# Computed defect formation energy, outward shift of the neighbours and maximum shift of a host atom, point defects in crystals that contain phosphorus

Below are calculated values of defect formation energy, outward shift of the neighbours and maximum shift of a host atom for 17 point defects in crystals that contain phosphorus. All calculations used PET-OMat-S+D3(BJ) in UPET 0.3.1.

| crystal | crystal structure | defect | defect formation energy (eV) | mean outward shift of neighbours (Å) | max. shift of a host atom (Å) |
|---|---|---|---|---|---|
| GaInP2 | P3m1 | In-on-P antisite (next to 3 Ga and 1 In), cell of 36 atoms | 2.5 | 0.2 | 0.19 |
| GaAlP2 | R3m | Al-on-P antisite (next to 1 Al and 3 Ga), cell of 28 atoms | 3.4 | 0.1 | 0.18 |
| Al3Ga2As2P3 | Cm | As-on-Al antisite (next to 4 P), cell of 30 atoms | 2.6 | 0.1 | 0.15 |
| AlGaPN | Pmn2_1 | Ga-on-P antisite, cell of 32 atoms | 2.6 | 0.1 | 0.31 |
| CuP2 | P2_1/c | P-on-Cu antisite, cell of 24 atoms | 2.0 | 0.1 | 0.26 |
| TaNb3P4 | C2 | P-on-Ta antisite, cell of 32 atoms | 3.5 | 0.0 | 0.07 |
| Ga4In2As3P3 | Cm | As-on-In antisite (next to 2 As and 2 P), cell of 24 atoms | 1.5 | 0.0 | 0.16 |
| AlGa2In3As3P3 | P31m | P-on-As antisite (next to 1 Al and 3 In), cell of 36 atoms | −0.3 | −0.1 | 0.08 |
| Al4AsP3 | Cm | Al vacancy (site 2 of 4), cell of 31 atoms | 5.4 | −0.1 | 0.21 |
| Al2InBP4 | P3m1 | Al vacancy (site 2 of 2), cell of 31 atoms | 3.8 | −0.2 | 0.29 |
| Al4Ga2As3P3 | Pm | Al vacancy (site 2 of 4), cell of 23 atoms | 4.0 | −0.2 | 0.37 |
| GaP | zinc blende | P vacancy, cell of 31 atoms | 3.3 | −0.2 | 0.19 |
| Al3Ga3AsP5 | P3m1 | Ga vacancy (site 3 of 3), cell of 35 atoms | 4.2 | −0.2 | 0.47 |
| Ga2AsP | R3m | Ga vacancy (next to 3 As and 1 P), cell of 27 atoms | 3.1 | −0.3 | 0.38 |
| InP | wurtzite | In vacancy, cell of 35 atoms | 4.2 | −0.3 | 0.38 |
| Ga3In3As5P | P3m1 | In vacancy (site 3 of 3), cell of 35 atoms | 2.5 | −0.5 | 0.52 |
| MgSiP2 | I-42d | Si vacancy, cell of 31 atoms | 4.1 | −0.5 | 1.38 |

The extremes of maximum shift of a host atom are 1.38 Å for the Si vacancy in MgSiP2 and 0.07 Å for the P-on-Ta antisite in TaNb3P4. Crystals with a larger outward shift of the neighbours mostly have a smaller maximum shift of a host atom. One exception is the In-on-P antisite in GaInP2 against the P-on-Ta antisite in TaNb3P4: the In-on-P antisite in GaInP2 has the larger outward shift of the neighbours (0.2 Å against 0.0 Å), yet its maximum shift of a host atom is larger (0.19 Å against 0.07 Å).